### Mean nearest-neighbour distance, ionisation energy and electron affinity of films that contain arsenic from calculation

For 9 films that contain arsenic, we calculated the mean nearest-neighbour distance, ionisation energy and electron affinity with PBEsol, using SIESTA. The results are given below.

| crystal | crystal structure | film | mean nearest-neighbour distance (Å) | ionisation energy (eV) | electron affinity (eV) |
|---|---|---|---|---|---|
| ZnGeAs2(110) | I-42d | 10.2 Å | 2.4411 | 4.98 | 4.6 |
| GaAs(10-10) | wurtzite | 13.7 Å | 2.4456 | 4.83 | 3.9 |
| Ga2SbAs(11-20) | R3m | 4.2 Å | 2.4850 | 4.95 | 3.6 |
| Al2BiAs(11-20) | R3m | 4.3 Å | 2.5090 | 4.94 | 3.4 |
| Ga2InSbAs2(11-20) | P3m1 | 6.4 Å | 2.5484 | 4.83 | 4.5 |
| GaInSbAs(11-20) | R3m | 6.6 Å | 2.5930 | 4.71 | 4.6 |
| BaZn2As2(101) | I4/mmm | 3.9 Å | 2.6124 | 3.81 | 3.0 |
| KSnAs(10-10) | – | 7 Å, As at the surface | 2.8590 | 2.99 | 2.6 |
| K2Sn2SbAs(10-10) | – | 7 Å, Sb at the surface | 2.9247 | 3.02 | 2.8 |

For the 4 crystals that contain gallium, the mean electron affinity is 4.2 eV. The remaining crystals average 3.3 eV. Crystals with a larger electron affinity tend to have a smaller mean nearest-neighbour distance. Compared with Ga2SbAs(11-20), GaInSbAs(11-20) has a larger electron affinity (4.6 eV against 3.6 eV) but a larger mean nearest-neighbour distance (2.5930 Å against 2.4850 Å), contrary to the trend.